Calculated densities of states near the Fermi level of crystals of space group Pm-3n

We calculate the densities of states near the Fermi level of 6 crystals of space group Pm-3n with optB88-vdW, using CP2K, and collect the results in the table below. The structures come from a prior relaxation with PBEsol. Unlike the other columns, the mean atomic mass results from the formula alone.

| crystal | mean atomic mass (u) | DOS within 0.2 eV of the Fermi level (states/eV per atom) |
|---|---|---|
| Zr3Hg | 119 | 0.778 |
| Zr3Au | 118 | 1.077 |
| V3Si | 45 | 1.550 |
| Zr3Sn | 98 | 1.374 |
| ReW3 | 184 | 0.860 |
| V3Pt | 87 | 1.354 |

Among the crystals, V3Si reaches the highest density of states near the Fermi level with 1.550 states/eV per atom, while Zr3Hg shows the lowest density of states near the Fermi level with 0.778 states/eV per atom. Crystals with a higher mean atomic mass mostly have a lower density of states near the Fermi level. A case that does not fit is the comparison of Zr3Sn (mean atomic mass 98 u, density of states near the Fermi level 1.374 states/eV per atom) with V3Pt (mean atomic mass 87 u, density of states near the Fermi level 1.354 states/eV per atom), where the higher mean atomic mass is accompanied by a higher density of states near the Fermi level.